# Calculated band gap, electron affinity and ionisation energy of films with (110) faces

Values of band gap, electron affinity and ionisation energy were computed with HSE06 in VASP for 16 films with (110) faces. They are listed below. The crystal structures had been relaxed with r2SCAN before these calculations.

```
crystal       crystal structure    film  band gap (eV)  electron affinity (eV)  ionisation energy (eV)
K2O(110)           antifluorite   6.7 Å           1.89                   1.371                     3.3
ScN(110)            zinc blende  10.3 Å           2.40                   1.774                     4.2
ScInN2(110)              P4/mmm   9.1 Å           0.79                   3.391                     4.2
InSb(110)           zinc blende   9.2 Å           1.36                   3.577                     4.9
GaSb(110)           zinc blende   6.6 Å           0.67                   4.311                     5.0
BSi2As(110)               I-42d   3.6 Å           0.73                   4.385                     5.1
HgTe(110)           zinc blende   9.2 Å           1.34                   4.029                     5.4
CdGeAs2(110)              I-42d   8.6 Å           1.24                   4.150                     5.4
TlCuSe2(110)              I-42d   6.2 Å           0.84                   4.636                     5.5
HgS(110)            zinc blende   8.3 Å           1.56                   4.566                     6.1
CuCl(110)           zinc blende   9.4 Å           2.74                   3.676                     6.4
AlN(110)            zinc blende  15.5 Å           4.04                   2.449                     6.5
InAgSe2(110)              I-42d   4.3 Å           2.82                   3.698                     6.5
LaVO4(110)             I4_1/amd   5.3 Å           4.88                   3.269                     8.2
TiO2(110)                rutile   9.8 Å           2.82                   5.515                     8.3
V2Zn2O7(110)               C2/m  15.1 Å           3.66                   4.860                     8.5
```

A higher ionisation energy usually goes together with a larger band gap in this table. The trend is broken by TlCuSe2(110) and ScN(110). With 5.5 eV, TlCuSe2(110) has a higher ionisation energy than ScN(110) with 4.2 eV, but the band gap of TlCuSe2(110) (0.84 eV) is smaller than that of ScN(110) (2.40 eV). The ionisation energy of LaVO4(110) is 8.2 eV and that of TiO2(110) is 8.3 eV, almost equal. Their band gaps differ clearly, 4.88 eV against 2.82 eV.